Calculations with RPBE in SIESTA supply the shear modulus and mean nearest-neighbour distance of 6 crystals that contain rubidium, which the following table sets side by side. The mean atomic mass does not come from the calculations. It follows directly from the chemical formula.

| crystal | structure | shear modulus (GPa) | mean nearest-neighbour distance (Å) | mean atomic mass (u) |
|---|---|---|---|---|
| RbNiF3 | cubic perovskite | 39.4 | 2.269 | 40.2 |
| RbCdF3 | cubic perovskite | 18.4 | 2.463 | 51.0 |
| Rb2CdHgF6 | Fm-3m | 19.3 | 2.470 | 59.8 |
| RbHgF3 | cubic perovskite | 16.7 | 2.523 | 68.6 |
| CsRbPtCl6 | F-43m | 6.0 | 2.675 | 69.6 |
| RbPb2PBr2 | P-6m2 | 12.0 | 3.253 | 115.1 |

No crystal here has a shear modulus above that of RbNiF3, 39.4 GPa, and none falls below that of CsRbPtCl6, 6.0 GPa. Where the shear modulus is higher, the mean nearest-neighbour distance tends to be smaller. With a shear modulus of 19.3 GPa, Rb2CdHgF6 outranks RbCdF3 at 18.4 GPa. Its mean nearest-neighbour distance, however, comes out larger: 2.470 Å for Rb2CdHgF6 against 2.463 Å for RbCdF3.